Calculated values: maximum shift of a host atom, outward shift of the neighbours and defect formation energy of point defects in crystals that contain indium

Listed here are 8 point defects in crystals that contain indium together with their maximum shift of a host atom, outward shift of the neighbours and defect formation energy. All values were obtained from PBEsol calculations carried out in VASP.

| crystal | crystal structure | defect | max. shift of a host atom (Å) | mean outward shift of neighbours (Å) | defect formation energy (eV) |
|---|---|---|---|---|---|
| In4AsP3 | Amm2 | In vacancy (next to 1 As and 3 P), cell of 31 atoms | 0.57 | -0.32 | 3.859 |
| AlGaIn2As4 | R3m | Al vacancy, cell of 31 atoms | 0.70 | -0.26 | 3.341 |
| GaIn2Cu3Se6 | P-4m2 | In vacancy, cell of 23 atoms | 0.21 | -0.19 | 2.764 |
| In7Bi | P-6m2 | In vacancy (site 2 of 3), cell of 23 atoms | 0.13 | -0.06 | 0.398 |
| GaIn3P4 | P3m1 | P vacancy (site 3 of 8), cell of 47 atoms | 0.51 | -0.03 | 3.115 |
| Sc2Al3InN6 | Cm | N vacancy (next to 2 Al, 2 In and 2 Sc), cell of 35 atoms | 0.18 | 0.02 | 2.881 |
| In4Sb3P | P-4m2 | Sb-on-In antisite (next to 2 P and 2 Sb), cell of 32 atoms | 0.15 | 0.10 | 1.351 |
| AlGaInP3 | Cm | In-on-P antisite (next to 2 Al, 1 Ga and 1 In), +1.6% biaxial strain in the (100) plane, cell of 36 atoms | 0.25 | 0.20 | 3.345 |

Across the table, the defect formation energy is usually higher where the maximum shift of a host atom is larger. Against this tendency, the defect formation energy of the Al vacancy in AlGaIn2As4 is lower than that of the In vacancy in In4AsP3, 3.341 eV as opposed to 3.859 eV, even though the Al vacancy in AlGaIn2As4 has the larger maximum shift of a host atom of the two (0.70 Å as opposed to 0.57 Å). Values of the maximum shift of a host atom extend from 0.70 Å in the case of the Al vacancy in AlGaIn2As4 to 0.13 Å in the case of the In vacancy in In7Bi.

Only neutral defects are treated, and the energies assume exchange of atoms with the pure elements.